The outward shift of the neighbours, defect formation energy and maximum shift of a host atom of 16 copper vacancies are given below. Each value is a calculated result. The calculations used PBEsol in GPAW.

```
crystal	crystal structure	defect	mean outward shift of neighbours (Å)	defect formation energy (eV)	max. shift of a host atom (Å)
InCuSeS	Pmm2	Cu vacancy, cell of 31 atoms	-0.1	0.6	0.15
Ga2Cu2SeS3	C2	Cu vacancy, cell of 31 atoms	-0.1	0.7	0.17
YCu5	P6/mmm	Cu vacancy (8-fold site), cell of 35 atoms	0.0	1.3	0.04
CuSe2	Pa-3	Cu vacancy, cell of 23 atoms	0.0	0.5	0.05
AlCuAg	P3m1	Cu vacancy, cell of 26 atoms	0.0	0.9	0.12
Zn2InCuSe4	I-42m	Cu vacancy, cell of 31 atoms	-0.1	0.7	0.12
ScCu2IN2	P-6m2	Cu vacancy, cell of 23 atoms	0.1	1.1	0.14
Al6CuPt2	P-3m1	Cu vacancy, cell of 35 atoms	0.0	1.6	0.04
MgCu4Sn	F-43m	Cu vacancy, cell of 23 atoms	0.0	1.2	0.05
BaCu4As2	R-3m	Cu vacancy (13-fold site), cell of 27 atoms	0.0	0.2	0.14
CuPt	R-3m	Cu vacancy, cell of 31 atoms	0.0	1.3	0.02
MgCu2GeTe4	I-4	Cu vacancy (site 1 of 2), cell of 31 atoms	-0.1	0.4	0.14
Cu3N	ReO3 type	Cu vacancy, cell of 31 atoms	0.0	0.5	0.06
Cu3Se2	P-42_1m	Cu vacancy (7-fold site), cell of 29 atoms	-0.1	0.5	0.10
KCu3O2	R-3m	Cu vacancy, cell of 23 atoms	0.3	-0.3	1.01
Cu4IBr3	P-43m	Cu vacancy, cell of 31 atoms	-0.1	-0.7	0.19
```

The Cu vacancy in Al6CuPt2 has the highest defect formation energy in the table, at 1.6 eV. The Cu vacancy in Cu4IBr3 has the lowest, at −0.7 eV. Crystals with a higher defect formation energy mostly have a smaller maximum shift of a host atom. This is a tendency, not a strict rule. Compare the Cu vacancy in ScCu2IN2 with the Cu vacancy in CuSe2. The defect formation energy is higher for the Cu vacancy in ScCu2IN2, at 1.1 eV against 0.5 eV. The maximum shift of a host atom of the Cu vacancy in ScCu2IN2, 0.14 Å, is nevertheless larger than that of the Cu vacancy in CuSe2, 0.05 Å.